### Gallium-doped crystals that contain nitrogen: distance to the site's neighbours, substitution energy and change in volume per atom

This entry collects distance to the site's neighbours, substitution energy and change in volume per atom for 9 gallium-doped crystals that contain nitrogen. None of the values is measured: I calculated all of them in SevenNet 0.13.0 with SevenNet-l3i5.

| crystal | crystal structure | defect | mean distance to neighbours (Å) | substitution energy (eV) | change in volume (%) |
|---|---|---|---|---|---|
| Si3Ge3N8 | Pm | Ga-doped, cell of 28 atoms | 1.9067 | 3.1 | 2.91 |
| Si2N2O | Cmc2_1 | Ga-doped, cell of 30 atoms | 1.8824 | 3.4 | 2.38 |
| Si3N4 | Fd-3m | Ga-doped, cell of 28 atoms | 1.9192 | 2.2 | 2.25 |
| Si3Sn3N8 | P-6 | Ga-doped, cell of 28 atoms | 1.9446 | 2.4 | 2.10 |
| SiGe5N8 | Pm | Ga-doped, cell of 28 atoms | 1.9183 | 0.7 | 1.53 |
| AlN | wurtzite | Ga-doped, cell of 48 atoms | 1.9585 | 1.9 | 0.40 |
| SiGe2Sn3N8 | Imm2 | Ga-doped, cell of 28 atoms | 2.1344 | −0.4 | −0.21 |
| Sc3Ta3Al2N2 | Amm2 | Ga-doped, cell of 30 atoms | 2.9986 | −0.4 | −0.48 |
| Al3InN4 | P-43m | Ga-doped, cell of 32 atoms | 1.9729 | −1.6 | −1.95 |

On the whole, the change in volume per atom is larger where the substitution energy is higher. Compare Ga-doped Si2N2O and Ga-doped Si3Ge3N8. Although the substitution energy of Ga-doped Si2N2O (3.4 eV) is higher than that of Ga-doped Si3Ge3N8 (3.1 eV), the change in volume per atom of Ga-doped Si2N2O (2.38 %) is smaller than that of Ga-doped Si3Ge3N8 (2.91 %). The 6 crystals that contain silicon have a mean change in volume per atom of 1.83 %. The others average −0.68 %.